This table holds density of states near the Fermi level and net spin moment per atom for 7 crystals that contain niobium. The values come from optB88-vdW calculations in SIESTA 5.4.2. Structure relaxation was done separately, with PBEsol.

```
crystal   structure  DOS within 0.2 eV of the Fermi level (states/eV per atom)  net moment per atom (μB)
NbCo        WC type                                                      1.332                       0.3
NbRuO4         Cmmm                                                      0.662                       0.0
TaNbCrN3       Imm2                                                      0.518                       0.4
ZrNbCrN3       Imm2                                                      0.463                       0.4
NbCrMoN3       Imm2                                                      0.435                       0.5
NbCrWN3        Imm2                                                      0.403                       0.5
TiNbCrN3       P3m1                                                      0.390                       0.4
```

NbCo has the highest density of states near the Fermi level in the table (1.332 states/eV per atom), and TiNbCrN3 has the lowest (0.390 states/eV per atom). The density of states near the Fermi level tends to be lower where the net spin moment per atom is larger. One exception: NbCrMoN3 has a larger net spin moment per atom than TiNbCrN3 (0.5 μB against 0.4 μB), while its density of states near the Fermi level is higher (0.435 states/eV per atom against 0.390 states/eV per atom).

That a crystal appears here does not mean it can be made. Some exist only on paper, and these calculations do not decide the question.